Calculated formation energy, elastic constant C44, mean nearest-neighbour distance and elastic constant C33: crystals that contain tin

Calculated formation energy, elastic constant C44, mean nearest-neighbour distance and elastic constant C33 are given here for 8 crystals that contain tin. The method is PET-OMat-S, and the program is UPET 0.3.1.

| crystal | formation energy (eV/atom) | C44 (GPa) | mean nearest-neighbour distance (Å) | C33 (GPa) |
|---|---|---|---|---|
| SnC (wurtzite) | 0.7426 | 79.3 | 2.20 | 276 |
| La6AlSn (P4/mmm) | -0.3295 | 26.8 | 3.53 | 56 |
| GaSnTe2 (P4/mmm) | -0.2240 | 13.5 | 3.09 | 77 |
| Si4SnC5 (I-4m2) | 0.0109 | 182.0 | 1.93 | 331 |
| GeSnN2 (R-3m) | 0.4899 | 0.4 | 2.23 | 247 |
| Pt2Re2SnSb (R3m) | 0.6019 | 2.5 | 2.64 | 132 |
| CdFe3Sn (R3m) | 0.1352 | 30.0 | 2.57 | 158 |
| In2AgSn (P4/mmm) | 0.0126 | 6.9 | 3.15 | 73 |

The mean nearest-neighbour distance is largest for La6AlSn (3.53 Å). It is smallest for Si4SnC5 (1.93 Å). The elastic constant C33 and the mean nearest-neighbour distance put the crystals in opposite orders. This holds without exception.